Here we collect the bulk modulus, linear thermal expansion coefficient at 300 K and Poisson's ratio of 11 crystals that contain lithium. Every value was calculated with PBEsol, using VASP 6.6.1.

\begin{tabular}{lrrrr}
\hline
crystal & structure & bulk modulus (GPa) & linear thermal expansion at 300 K (×10⁻⁶/K) & Poisson's ratio \\
\hline
Li9Bi2Sb & Immm & 31.17 & 33 & 0.19 \\
Li5Mg3 & Cmmm & 22.86 & 32 & 0.30 \\
LiMg & CsCl type & 26.46 & 30 & 0.23 \\
KLiTe & P6\_3/mmc & 19.60 & 24 & 0.21 \\
LiGa2Pd & Heusler & 98.91 & 19 & 0.35 \\
Li2PdSb & F-43m & 76.22 & 18 & 0.31 \\
LiAlAu2 & Heusler & 114.56 & 18 & 0.35 \\
Li4ZnCd3As4 & P-43m & 54.47 & 16 & 0.24 \\
LiCdP & half-Heusler & 60.33 & 15 & 0.23 \\
LiScPd2 & P4/mmm & 108.60 & 14 & 0.32 \\
LiLuO2 & I4\_1/amd & 109.55 & 9 & 0.26 \\
\hline
\end{tabular}

If we split the table, the 3 crystals that contain palladium come to a mean Poisson's ratio of 0.33, against 0.25 for all others. As a rule of thumb, the bulk modulus tends to be higher where the Poisson's ratio is higher. There are exceptions. Not every crystal fits, though. Li5Mg3 has a higher Poisson's ratio than LiCdP (0.30 against 0.23), yet a lower bulk modulus (22.86 GPa against 60.33 GPa).